Calculated maximum shift of a host atom and gap between filled and empty levels for oxygen interstitials in crystals that contain fluorine

The maximum shift of a host atom and gap between filled and empty levels below were calculated for 6 oxygen interstitials in crystals that contain fluorine with PBEsol, using Quantum ESPRESSO.

| crystal | crystal structure | defect | max. shift of a host atom (Å) | gap between filled and empty levels (eV) |
|---|---|---|---|---|
| LiF | rock salt | O interstitial, cell of 33 atoms | 0.8 | 3.74 |
| K2GeF6 | P-3m1 | O interstitial, cell of 28 atoms | 0.9 | 3.62 |
| ZnF2 | P4_2/mnm | O interstitial, cell of 25 atoms | 1.4 | 3.18 |
| Pb2BrClF2 | P4mm | O interstitial, cell of 25 atoms | 0.7 | 2.58 |
| CaBrF | P4/nmm | O interstitial, cell of 25 atoms | 0.6 | 2.44 |
| CaF2 | fluorite | O interstitial, cell of 49 atoms | 0.1 | 0.82 |

The maximum shift of a host atom ranges from 0.1 Å for the O interstitial in CaF2 to 1.4 Å for the O interstitial in ZnF2. Where the maximum shift of a host atom is larger, the gap between filled and empty levels is usually larger too. Compare the O interstitial in ZnF2 and the O interstitial in LiF: the maximum shift of a host atom of the O interstitial in ZnF2 is larger (1.4 Å against 0.8 Å), but its gap between filled and empty levels is smaller (3.18 eV against 3.74 eV).